Table of minimum direct gap and electron affinity for films with (100) faces

The minimum direct gap and electron affinity in this table were calculated for 12 films with (100) faces with HSE06. The calculations were run in VASP 6.6.1. All structures used here had first been relaxed with LDA.

| crystal | crystal structure | film | minimum direct gap (eV) | electron affinity (eV) |
|---|---|---|---|---|
| ScIn3Te2Se2(100) | – | 8 Å, Se at the surface | 1.4 | 4.5 |
| SiSn(100) | Pmma | 16.6 Å, H-capped | 1.4 | 3.6 |
| Bi2Se3(100) | Pnma | 11.6 Å | 1.6 | 4.1 |
| Sc2GeTe2Se2(100) | Imm2 | 5.6 Å | 1.7 | 3.7 |
| In3SbAsP(100) | Imm2 | 4.3 Å | 1.8 | 3.3 |
| GaInSb2(100) | Pmn2_1 | 4.4 Å | 1.9 | 3.5 |
| Hf3Sn2O10(100) | – | 9 Å, Sn at the surface | 2.2 | 4.5 |
| Pb5SeS4(100) | I4/mmm | 4.2 Å | 2.5 | 2.9 |
| CeO2(100) | I4_1/amd | 8.5 Å | 3.5 | 2.6 |
| BaBiClO2(100) | Cmcm | 5.8 Å | 3.7 | 3.3 |
| Zr2Hf3O10(100) | – | 9 Å, Zr at the surface | 4.5 | 1.5 |
| HfO2(100) | – | 9 Å, Hf at the surface | 4.6 | 1.4 |

In general, the electron affinity tends to be smaller where the minimum direct gap is larger, though not in every case. For Hf3Sn2O10(100) (minimum direct gap 2.2 eV, electron affinity 4.5 eV) and SiSn(100) (minimum direct gap 1.4 eV, electron affinity 3.6 eV), the tendency fails: the larger minimum direct gap belongs to Hf3Sn2O10(100), yet its electron affinity is larger. For the 5 crystals in the table that contain oxygen, the mean minimum direct gap comes to 3.7 eV. The remaining crystals have a mean of 1.8 eV.